The table below lists density of states near the Fermi level and Fermi velocity for 14 crystals of three elements, all calculated with PBEsol+SOC in GPAW. For the structures, we relied on a prior relaxation with PBEsol.

<table>
<tr><th>crystal</th><th>structure</th><th>DOS within 0.2 eV of the Fermi level (states/eV per atom)</th><th>mean Fermi velocity (×10⁵ m/s)</th></tr>
<tr><td>Ti2AlGa</td><td>Pmmm</td><td>0.82</td><td>3.28</td></tr>
<tr><td>HfTiGe2</td><td>Amm2</td><td>0.45</td><td>3.91</td></tr>
<tr><td>Ga2SbN</td><td>P-4m2</td><td>0.45</td><td>6.30</td></tr>
<tr><td>TiTaGe2</td><td>Pmm2</td><td>0.46</td><td>5.86</td></tr>
<tr><td>Zr2PC</td><td>P-3m1</td><td>0.59</td><td>3.17</td></tr>
<tr><td>TaNbC2</td><td>P-6m2</td><td>0.44</td><td>6.04</td></tr>
<tr><td>TaCo2Ir</td><td>P4/mmm</td><td>0.80</td><td>3.06</td></tr>
<tr><td>Zr2CN</td><td>P-3m1</td><td>0.34</td><td>4.86</td></tr>
<tr><td>Cu2AsBr</td><td>P3m1</td><td>0.32</td><td>5.41</td></tr>
<tr><td>WMoN2</td><td>P-3m1</td><td>0.44</td><td>7.23</td></tr>
<tr><td>Zr2BC</td><td>P-3m1</td><td>0.41</td><td>5.15</td></tr>
<tr><td>AlSbP2</td><td>P-4m2</td><td>0.38</td><td>5.14</td></tr>
<tr><td>In2SbP</td><td>R-3m</td><td>0.46</td><td>7.90</td></tr>
<tr><td>CdSnAs2</td><td>R-3m</td><td>0.54</td><td>7.72</td></tr>
</table>

Looking at the density of states near the Fermi level, Ti2AlGa sits at the top with 0.82 states/eV per atom, while Cu2AsBr is at the bottom with 0.32 states/eV per atom. There is no obvious pattern linking the Fermi velocity to the density of states near the Fermi level in these results.